# Defect formation energy and gap between filled and empty levels of point defects in crystals that contain sulfur

This table lists the defect formation energy and gap between filled and empty levels of 17 point defects in crystals that contain sulfur. All values were calculated with r2SCAN in VASP 6.6.1.

```
crystal     crystal structure                                                             defect  defect formation energy (eV)  gap between filled and empty levels (eV)
Mg2Pb2Se3S                 Cm         Se-on-S antisite (next to 2 Mg and 4 Pb), cell of 32 atoms                         0.145                                     1.148
GaCuS2                  I-42d                                       Cu vacancy, cell of 31 atoms                         0.888                                     0.000
Bi2Sb2Te5S                  –           Sb-on-Te antisite (site 1 of 5), sheet, cell of 20 atoms                         1.111                                     0.000
Pb4TeS3                  Amm2                                       Te vacancy, cell of 31 atoms                         2.066                                     0.166
BiSI                     Pnma                                        I vacancy, cell of 23 atoms                         2.224                                     0.000
ZnGaPS                    R3m                                  P-on-S antisite, cell of 28 atoms                         2.267                                     0.000
Sn3Se2S4                    –  Se-on-Sn antisite (next to 5 S and 1 Se), sheet, cell of 27 atoms                         2.513                                     1.450
Pb2SeS                   R-3m                                  Pb interstitial, cell of 29 atoms                         2.702                                     0.508
VSO5                     P4/n                          O vacancy (1-fold site), cell of 27 atoms                         2.934                                     0.748
ZnCu2GeS4               I-42m                                       Ge vacancy, cell of 31 atoms                         3.508                                     0.000
Zn2SeS                    R3m                                       Se vacancy, cell of 27 atoms                         3.530                                     2.560
CuIrGeS4                 Imma                                       Ge vacancy, cell of 27 atoms                         3.534                                     0.000
MgZn5Te3S3               P3m1                  Zn-on-Te antisite (site 1 of 3), cell of 36 atoms                         3.611                                     0.186
RuS2                     Pa-3                                       Ru vacancy, cell of 23 atoms                         3.700                                     0.000
ZnGa2S4                   I-4                         Ga vacancy (site 2 of 2), cell of 34 atoms                         5.729                                     0.268
BaTiAg2S4                I222                                       Ba vacancy, cell of 31 atoms                         6.487                                     0.000
NaYbS2                   R-3m                                       Yb vacancy, cell of 27 atoms                        10.630                                     0.000
```

In this table the defect formation energy and the gap between filled and empty levels show no clear relation. The defect formation energy ranges from 0.145 eV for the Se-on-S antisite in Mg2Pb2Se3S to 10.630 eV for the Yb vacancy in NaYbS2. The defect formation energy is almost the same for the Se vacancy in Zn2SeS (3.530 eV) and the Ge vacancy in CuIrGeS4 (3.534 eV), yet the gap between filled and empty levels differs clearly, 2.560 eV against 0.000 eV.